The effective hole mass and static permittivity of 9 crystals of two elements were computed with PBE. Quantum ESPRESSO 7.5 was used for all runs, and the table shows the results.

```
crystal    structure  hole mass (mₑ)  static relative permittivity
BN       zinc blende            0.52                          6.97
BeSe     zinc blende            0.36                          7.80
KI         CsCl type            0.87                         10.40
SiC             P3m1            0.57                         10.50
MgO        rock salt            0.85                         10.93
MgH2            Pbcn            1.15                         11.11
BaS        rock salt            0.59                         15.09
LiCl       rock salt            1.19                         15.24
TiO2            Pbcn            1.54                         83.79
```

As a tendency, the static permittivity is higher in crystals whose effective hole mass is larger. An exception to the trend: KI has a larger effective hole mass than BaS (0.87 mₑ against 0.59 mₑ), but a lower static permittivity (10.40 against 15.09). The static permittivity is highest for TiO2 (83.79) and lowest for BN (6.97).